# Calculated ionisation energy and energy above the bulk for single layers that contain sulfur

Here you will find 6 single layers that contain sulfur, each with its ionisation energy and energy above the bulk as calculated in ABINIT at the PBE+D3(BJ) level.

```
crystal   ionisation energy (eV)  energy above the bulk (J/m²)
MgAl2S4                    5.324                          0.28
Sb2S3                      5.825                          0.35
BiSbS2I2                   6.189                          0.55
GaS                        6.246                          0.29
Bi2S3                      6.421                          0.35
SnS2                       6.766                          0.32
```

Of all the crystals listed, SnS2 comes out with the highest ionisation energy (6.766 eV), while MgAl2S4 has the lowest (5.324 eV). The ionisation energy does not follow the energy above the bulk in any clear way here.